The following table gives the minimum optical phonon frequency and Poisson's ratio for 13 crystals of space group Cm. The values are results of MACE-MPA-0 calculations run in MACE 0.3.16.

```
crystal,min. optical phonon at Γ (cm⁻¹),Poisson's ratio
NbMo2Si5Ge,162,0.21
TaV2N3,137,0.32
Sc2TiGeO7,117,0.33
NbAl2SbO8,110,0.31
HfTaNbN3,106,0.28
HfIn2GeO7,79,0.34
Zn5SeS4,68,0.31
MgZn3Se4,51,0.32
AlGaIn2S6,48,0.31
Al2SiGeO7,44,0.29
In4Sb2AsP,40,0.33
Cu2GeTe3,39,0.35
Ir8Si7Ge,33,0.30
```

- No clear relation between Poisson's ratio and minimum optical phonon frequency can be seen in this table.
- Among the entries, Cu2GeTe3 has the highest Poisson's ratio, at 0.35, and NbMo2Si5Ge has the lowest Poisson's ratio, at 0.21.
- For the rest of the table the mean Poisson's ratio is 0.32, whereas for the 3 crystals that contain silicon it is 0.27.